**Computed density, formation energy and mean nearest-neighbour distance for a set of crystals that contain gallium**

For 8 crystals that contain gallium, the density, formation energy and mean nearest-neighbour distance listed here were obtained from calculations with PBEsol, carried out in VASP 6.6.1. It should be understood that the mean atomic mass follows from the formula and is not a calculated result.

```
crystal	structure	density (g/cm³)	formation energy (eV/atom)	mean atomic mass (u)	mean nearest-neighbour distance (Å)
Al3GaCu4O8	C2/m	5.430	-1.9627	33.3	1.8710
Al5GaN6	P3m1	3.757	-1.3489	24.1	1.8972
YGa7N8	Cmmm	7.096	-0.3658	43.1	2.0798
Sc3Ga2InN6	C2/m	6.032	-1.0272	39.4	2.1714
Ga3B3Sb4As2	Cm	5.770	0.1673	73.2	2.2820
Ga3AsP2	Cm	4.582	-0.3694	57.7	2.3662
Ga3InSb2P6	P-4m2	4.360	0.0335	62.8	2.4386
Al2Ga2Sb3As	P-4m2	4.790	-0.1396	79.2	2.5972
```

Of the crystals in the table, Ga3B3Sb4As2 has the highest formation energy, at 0.1673 eV/atom, and Al3GaCu4O8 the lowest, at -1.9627 eV/atom. The mean atomic mass generally increases with the formation energy. Where the formation energy is higher, the mean atomic mass is for the most part higher too. An exception is found in Al5GaN6 and Al3GaCu4O8. The formation energy of Al5GaN6 is higher (-1.3489 eV/atom against -1.9627 eV/atom), but its mean atomic mass, at 24.1 u, is lower than that of Al3GaCu4O8, at 33.3 u. The mean formation energy is 0.0204 eV/atom for the 3 crystals that contain antimony, as against -1.0148 eV/atom for the rest of the table.